Calculated effective hole mass, formation energy and minimum direct gap for crystals of space group R-3m

We calculated the effective hole mass, formation energy and minimum direct gap of 15 crystals of space group R-3m with r2SCAN, using GPAW 26.7.0. The results are listed below. The mean atomic mass is not a calculated result. It follows directly from the formula.

| crystal | hole mass (mₑ) | mean atomic mass (u) | formation energy (eV/atom) | minimum direct gap (eV) |
|---|---|---|---|---|
| Rb2LiLuCl6 | 1.7 | 56.55 | -2.399 | 5.86 |
| CsNaCl2 | 1.4 | 56.70 | -2.109 | 5.29 |
| CaCN2 | 0.9 | 20.03 | -1.040 | 4.85 |
| NaAsF4 | 3.4 | 28.98 | -2.270 | 4.28 |
| Cs2LiInCl6 | 1.7 | 60.03 | -1.968 | 3.97 |
| NaPF4 | 3.3 | 21.66 | -2.076 | 3.42 |
| HfSnO4 | 1.1 | 60.20 | -2.652 | 3.41 |
| KICl2 | 1.3 | 59.22 | -1.255 | 2.63 |
| RbTaN2 | 0.4 | 73.61 | -0.909 | 2.12 |
| Li3AgSe2 | 0.6 | 47.77 | -0.852 | 2.01 |
| CsPt2S3 | 1.4 | 103.21 | -0.860 | 1.49 |
| CaSnN2 | 0.8 | 46.70 | 0.028 | 1.39 |
| CsPt2Se3 | 1.3 | 126.66 | -0.787 | 1.24 |
| SrP2C | 0.3 | 40.39 | -0.185 | 1.19 |
| TaCuN2 | 0.4 | 68.13 | -0.691 | 1.00 |

The effective hole mass is largest for NaAsF4, at 3.4 mₑ, and smallest for SrP2C, at 0.3 mₑ. Compared pair by pair, the crystal whose formation energy is higher usually has the smaller effective hole mass.

Cs2LiInCl6 and HfSnO4 run counter to this tendency. The formation energy of Cs2LiInCl6 (-1.968 eV/atom) exceeds that of HfSnO4 (-2.652 eV/atom), whereas the effective hole mass of Cs2LiInCl6 (1.7 mₑ) is larger than that of HfSnO4 (1.1 mₑ). The same happens with CsPt2Se3 and RbTaN2: CsPt2Se3 has the higher formation energy, -0.787 eV/atom versus -0.909 eV/atom, while its effective hole mass, 1.3 mₑ, is larger than that of RbTaN2, 0.4 mₑ. CsNaCl2 and NaPF4 share almost the same formation energy (-2.109 eV/atom and -2.076 eV/atom). The effective hole mass still differs clearly, 1.4 mₑ for CsNaCl2 against 3.3 mₑ for NaPF4.